Here are calculated density and lattice parameter a for 11 crystals of space group F-43m that contain oxygen. The calculations were done with PBE in VASP 6.6.1.

\begin{tabular}{lrr}
\hline
crystal & density (g/cm³) & a (Å) \\
\hline
CaSO4 & 1.5 & 8.525 \\
BeSO4 & 1.9 & 7.116 \\
SrZrTiFeO6 & 4.9 & 8.025 \\
KNaNbSbO6 & 4.9 & 7.983 \\
CaCdCo4O8 & 5.6 & 8.475 \\
SrTiNbSnO6 & 5.7 & 8.011 \\
MgIn4CdO8 & 6.2 & 9.200 \\
CdCo4CuO8 & 6.3 & 8.298 \\
MgMnRh4O8 & 6.4 & 8.646 \\
BaLiLuTeO6 & 7.2 & 7.949 \\
BaSrDyTaO6 & 7.2 & 8.489 \\
\hline
\end{tabular}

Of all entries, MgIn4CdO8 has the largest lattice parameter a, at 9.200 Å, and BeSO4 has the smallest, at 7.116 Å. Between density and lattice parameter a there is no clear pattern in this table. Of the entries, 3 contain cadmium. Their mean lattice parameter a is 8.658 Å, while the other crystals come to 8.093 Å.

PBE tends to give slightly large volumes. The densities are therefore usually slightly too low. Keep in mind that some of these crystals exist only on paper. Whether all of them can be made is not something these calculations show.